# Calculated surface energy, mean nearest-neighbour distance and ionisation energy of films that contain sulfur

The table lists surface energy, mean nearest-neighbour distance and ionisation energy for 9 films that contain sulfur. All values were calculated with PBE+D3 in SIESTA.

```
crystal         crystal structure    film  surface energy (J/m²)  mean nearest-neighbour distance (Å)  ionisation energy (eV)
CdSO4(100)                 Pmn2_1   6.6 Å                   0.62                               1.6345                    7.43
Al2S3(10-11)                 R-3c   7.5 Å                   0.37                               2.3634                    6.82
CdS(110)              zinc blende  10.3 Å                   0.62                               2.5170                    5.84
Cd4SeS3(010)                   Cm   6.4 Å                   0.56                               2.5273                    5.88
CdHgSeS(11-20)                R3m   4.2 Å                   0.39                               2.5429                    5.72
CdHgTeS(11-20)                R3m   4.4 Å                   0.31                               2.5925                    5.51
NaBiS2(11-20)                R-3m   4.0 Å                   0.51                               2.6242                    4.65
BaAg2S2(11-20)              P-3m1   8.8 Å                   0.72                               2.6635                    3.95
BaSnS2(010)                P2_1/c  12.0 Å                   0.37                               2.7458                    3.61
```

The mean nearest-neighbour distance is largest for BaSnS2(010) and smallest for CdSO4(100), at 2.7458 Å and 1.6345 Å respectively. On the whole, ionisation energy runs against mean nearest-neighbour distance: where the mean nearest-neighbour distance is larger, the ionisation energy tends to be lower. Cd4SeS3(010) and CdS(110) go against this: Cd4SeS3(010) has the larger mean nearest-neighbour distance of the two (2.5273 Å against 2.5170 Å), yet its ionisation energy is higher, 5.88 eV against 5.84 eV.